This table covers 9 zinc-doped crystals. Listed are substitution energy, distance to the site's neighbours, maximum gap near the Fermi level and change in volume per atom, calculated at the PBE level with Quantum ESPRESSO 7.5.

| crystal | crystal structure | defect | substitution energy (eV) | mean distance to neighbours (Å) | max. gap near the Fermi level (eV) | change in volume (%) |
|---|---|---|---|---|---|---|
| LiF | I4/mmm | Zn-doped, +0.5% biaxial strain in the (001) plane, cell of 32 atoms | 5.341 | 2.25 | 5.1 | 4.61 |
| AlB2P3 | P3m1 | Zn-doped, cell of 24 atoms | 0.297 | 2.25 | 0.5 | 3.66 |
| AlBAs2 | R3m | Zn-doped, cell of 28 atoms | -1.215 | 2.47 | 0.7 | 2.34 |
| AlCuS2 | I-42d | Zn-doped, cell of 32 atoms | 1.260 | 2.38 | 1.4 | 1.52 |
| ScGaCu2O4 | P-3m1 | Zn-doped, cell of 32 atoms | 1.488 | 2.15 | 1.5 | 0.87 |
| LiAuS | Fddd | Zn-doped, cell of 24 atoms | 2.817 | 2.41 | 1.5 | -0.02 |
| InAgS2 | I-42d | Zn-doped, cell of 32 atoms | -0.332 | 2.42 | 0.3 | -0.16 |
| AlCuTe2 | I-42d | Zn-doped, cell of 32 atoms | 0.379 | 2.67 | 1.0 | -0.22 |
| Ca2WMoO8 | I-4 | Zn-doped, cell of 24 atoms | 5.429 | 2.49 | 3.2 | -1.91 |

At the top of the maximum gap near the Fermi level range is Zn-doped LiF with 5.1 eV. At the bottom is Zn-doped InAgS2 with 0.3 eV. Maximum gap near the Fermi level generally follows substitution energy: crystals whose substitution energy is higher mostly have a larger maximum gap near the Fermi level.

The tendency does not hold for Zn-doped AlB2P3 and Zn-doped AlBAs2. With substitution energy values of 0.297 eV and -1.215 eV, the maximum gap near the Fermi level of Zn-doped AlB2P3 is smaller: 0.5 eV against 0.7 eV. Of the crystals, 4 contain aluminium. Their maximum gap near the Fermi level averages 0.9 eV, against 2.3 eV for the remainder.

The defects carry no charge. Atoms removed or added are exchanged with the pure elements.